**Table of shear modulus, transverse speed of sound, elastic constant C12 and density for crystals that contain niobium**

Using SevenNet 0.13.0 with SevenNet-l3i5, the shear modulus, transverse speed of sound, elastic constant C12 and density were calculated for 15 crystals that contain niobium. The table shows the results.

| crystal | shear modulus (GPa) | transverse speed of sound (km/s) | C12 (GPa) | density (g/cm³) |
|---|---|---|---|---|
| TaNb2Ru2W (P4mm) | 28.7 | 1.5 | 201.8 | 12.63 |
| Ta3Nb3AlPt (R3) | 46.9 | 2.0 | 157.7 | 12.28 |
| HfTaNbC3 (I4mm) | 164.2 | 3.8 | 235.1 | 11.50 |
| Zr2Ta3NbN6 (P-6m2) | 146.1 | 3.6 | 192.2 | 11.14 |
| TaNb2Co7Mo3 (R3m) | 73.9 | 2.7 | 179.6 | 10.33 |
| Nb5C2N3 (R-3m) | 108.7 | 3.7 | 189.7 | 7.85 |
| Nb3V3As2 (R32) | 81.4 | 3.2 | 158.1 | 7.82 |
| Nb5Se4 (I4/m) | 30.2 | 2.0 | 93.6 | 7.48 |
| Cs2TaNbO6 (P4/mmm) | 107.6 | 3.8 | 90.7 | 7.34 |
| ZrNbCN (P3m1) | 139.2 | 4.4 | 190.6 | 7.30 |
| Ba2SrNb3O9 (P-3m1) | 74.5 | 3.5 | 112.9 | 6.15 |
| NbCuO3 (R-3c) | 50.1 | 2.9 | 188.4 | 5.93 |
| Ba2SrZr2Nb2O12 (R-3m) | 90.2 | 4.1 | 97.3 | 5.40 |
| TiNbAl5Co (P4/mmm) | 30.8 | 2.6 | 145.2 | 4.55 |
| KNaNb2O6 (R3m) | 22.0 | 2.3 | 92.6 | 4.27 |

HfTaNbC3 has the highest shear modulus in the table, 164.2 GPa, and KNaNb2O6 the lowest, 22.0 GPa. In most cases, a crystal with a higher transverse speed of sound also has a higher shear modulus.

Against this tendency, Ba2SrZr2Nb2O12 has a higher transverse speed of sound than Zr2Ta3NbN6 (4.1 km/s against 3.6 km/s) and still a lower shear modulus (90.2 GPa against 146.1 GPa). Splitting the table, the 3 crystals that contain carbon give a mean shear modulus of 137.4 GPa and the remaining ones 65.2 GPa.